The table below lists the band gap, bulk modulus and elastic constant C44 of 6 crystals of four elements, all calculated with PBEsol in the unnamed plane-wave code. Keep in mind that PBEsol tends to give band gaps below those found in measurements.

```
crystal     structure  band gap (eV)  bulk modulus (GPa)  C44 (GPa)
BaNaNb2O6      P4/mmm            0.0              189.46      83.77
Ti2Pt2SiGe      P-4m2            0.9              173.42      90.66
Ti2Pt2SiGe        R3m            0.9              173.25      60.97
K2Na2I2O       I4/mmm            1.4               17.61       5.17
AlGaBiAs         P3m1            0.0               52.25      21.77
TiTa2CN2        P-6m2            0.0              310.61     135.40
```

Of all the crystals in the table, TiTa2CN2 has the highest bulk modulus, 310.61 GPa, and K2Na2I2O the lowest, 17.61 GPa. There is a tendency for the bulk modulus and the elastic constant C44 to rise together: crystals with a higher bulk modulus usually have a higher elastic constant C44. BaNaNb2O6 and Ti2Pt2SiGe (P-4m2) go against this. Although BaNaNb2O6 has the higher bulk modulus of the two (189.46 GPa and 173.42 GPa), its elastic constant C44 of 83.77 GPa is lower than the 90.66 GPa of Ti2Pt2SiGe (P-4m2). The mean bulk modulus is 219.09 GPa for the 3 crystals that contain titanium and 86.44 GPa for all the others.